This section turns to 6 crystals that contain yttrium, whose Drude plasma energy, electron mean free path at 300 K and volume per atom were computed with r2SCAN as implemented in the unnamed code and are listed in the table that follows.

```
crystal    structure  Drude plasma energy (eV)  electron mean free path at 300 K (nm)  volume per atom (Å³)
Y3ScO          Pm-3m                       3.5                                   1.67                  23.2
Y3Zn2Cu       P4/mmm                       3.9                                   2.93                  22.0
YS         rock salt                       6.9                                   4.01                  21.1
La3YO          Pm-3m                       4.0                                   4.27                  28.0
Y3AlO          Pm-3m                       4.0                                   4.99                  21.0
YRh2     cubic Laves                       3.7                                   6.71                  17.6
```

The largest volume per atom in the table is found for La3YO, namely 28.0 Å³, and the smallest for YRh2, namely 17.6 Å³. Broadly speaking, the electron mean free path at 300 K falls as the volume per atom rises in this set, so that crystals with a larger volume per atom mostly show a shorter electron mean free path at 300 K. The comparison between La3YO and Y3Zn2Cu does not fit this picture. The volume per atom of La3YO is 28.0 Å³, larger than the 22.0 Å³ of Y3Zn2Cu, but the electron mean free path at 300 K of La3YO is longer, at 4.27 nm compared with 2.93 nm. For the 3 crystals that contain oxygen, the volume per atom averages 24.1 Å³, whereas for the remaining crystals it averages 20.2 Å³.